### Computed band gap and effective electron mass across crystals that contain zirconium

The table below lists the band gap and effective electron mass of 8 crystals that contain zirconium, all calculated with LDA in CP2K. Before these calculations, all structures were relaxed with PBEsol.

```
crystal    structure  band gap (eV)  electron mass (mₑ)
ZrTiMn2O6         R3           0.43               3.257
La2Zr2O7       Fd-3m           3.85               0.875
La2ZrTiO7     Cmc2_1           2.95               1.884
KLaZr2O6      P4/mmm           2.85               0.499
ZrSiC2           R3m           0.92               0.473
Zr3Si3N8          R3           2.37               1.064
ZrTi3O8         C222           2.13               0.602
Zr3N2O3       Cmc2_1           2.73               1.151
```

With 3.257 mₑ, ZrTiMn2O6 shows the largest effective electron mass of the set, whereas ZrSiC2, at 0.473 mₑ, shows the smallest effective electron mass. Within this set, the band gap and the effective electron mass do not follow each other in any clear way. The 3 crystals that contain titanium have a mean effective electron mass of 1.914 mₑ, the others one of 0.812 mₑ. It should be kept in mind that such calculations say nothing about whether every one of these crystals can be made. Some exist only on paper.